For 13 crystals of space group C2/m I calculated the mean nearest-neighbour distance and density with PBEsol, using Quantum ESPRESSO, and collected the results below. No calculation is behind the mean atomic mass. It is read off the formula.

```
crystal     mean atomic mass (u)  mean nearest-neighbour distance (Å)  density (g/cm³)
Zr3Nb2O10                  41.30                                2.153            6.508
Ta6WSi7                   104.72                                2.496           11.083
Sc2AlIn2N5                 41.66                                2.171            6.187
La2AlFeO6                  45.66                                2.010            6.633
V2Cd2O7                    39.88                                1.804            4.726
HfTi4N5                    44.00                                2.084            7.477
NaLi3C2O6                  13.65                                1.549            2.196
V3Te4                      94.75                                2.654            7.418
Pd4SiGe                    87.73                                2.446            9.337
Rh3Te4                    117.02                                2.645            8.961
Ti4V3N7                    31.60                                2.043            5.868
Zr7NbN8                    52.72                                2.253            7.536
TaNb3N4                    64.46                                2.148           10.175
```

Ta6WSi7 has the highest density in the table at 11.083 g/cm³, and NaLi3C2O6 the lowest at 2.196 g/cm³. On the whole, density goes up with mean atomic mass: where the mean atomic mass is higher, the density tends to be higher too. Compare V3Te4 and Zr7NbN8: V3Te4 has a mean atomic mass of 94.75 u and Zr7NbN8 one of 52.72 u, so V3Te4 has the higher mean atomic mass. Its density is lower, though: 7.418 g/cm³ for V3Te4, 7.536 g/cm³ for Zr7NbN8. The density follows from two numbers, the mean atomic mass and the volume per atom. Divide the first (in u) by the second (in Å³) and multiply by 1.6605 to get g/cm³. Mean density: 5.016 g/cm³ for the 4 crystals that contain oxygen, 8.227 g/cm³ for all others.